Using GPAW 26.7.0 with local orbitals at the PBEsol level, we obtain the band gap and effective electron mass of 9 crystals that contain selenium, listed in the table. We take the crystal structures as relaxed with r2SCAN and do not relax them again. We take the mean atomic mass directly from the formula, not from the calculations.

| crystal | band gap (eV) | mean atomic mass (u) | electron mass (mₑ) |
|---|---|---|---|
| NaInSe2 (I-42d) | 1.4 | 73.94 | 0.207 |
| LiGa2CuSe4 (I-4) | 0.9 | 65.73 | 0.120 |
| Li2MgSnSe3S (Pc) | 2.0 | 53.23 | 0.311 |
| Sn4Se5S3 (Cm) | 0.4 | 80.49 | 0.343 |
| Mg2Cd2Te2SeS (Pmm2) | 1.0 | 79.96 | 0.133 |
| Li2MgSnSe4 (Pc) | 1.9 | 59.10 | 0.290 |
| Cd2Pb2Te3Se (P3m1) | 1.2 | 137.62 | 0.254 |
| SiSn3Se7S (P1) | 1.6 | 80.76 | 0.310 |
| Mg3ZnSeS3 (Pmm2) | 2.5 | 39.18 | 0.212 |

The effective electron mass does not follow the band gap in any clear way across these crystals. The 4 crystals that contain tin have a mean effective electron mass of 0.314 mₑ, and the others have one of 0.185 mₑ.